We calculated the band gaps of 8 crystals that contain tin with PBE+D3. The calculations were run in GPAW, and the results are collected in the table below. Before these calculations, the structures had been relaxed with another method, PBE. The mean atomic mass is given from the formula of each crystal. No calculation of the structure enters it. With PBE+D3, calculated band gaps tend to come out smaller than measured band gaps.

```
crystal	structure	mean atomic mass (u)	band gap (eV)
Rb2SnCl6	Fm-3m	55.82	2.471
Rb2SnBrCl5	I4mm	60.76	2.123
SiGeSn2O8	P2/m	38.84	0.929
SiGeSn4C4	I-4	62.36	0.794
Sn3N4	P6_3/m	58.88	0.000
In3Au4Sn	Pmm2	156.38	0.000
Sn3Sb4	P6_3/m	120.45	0.000
Sn3P4	P6_3/m	68.58	0.000
```

As a rule, crystals with a higher mean atomic mass have a smaller band gap, though the tendency is not strict. One exception is SiGeSn4C4. Its mean atomic mass is higher than that of Sn3N4 (62.36 u against 58.88 u), yet its band gap is larger (0.794 eV against 0.000 eV).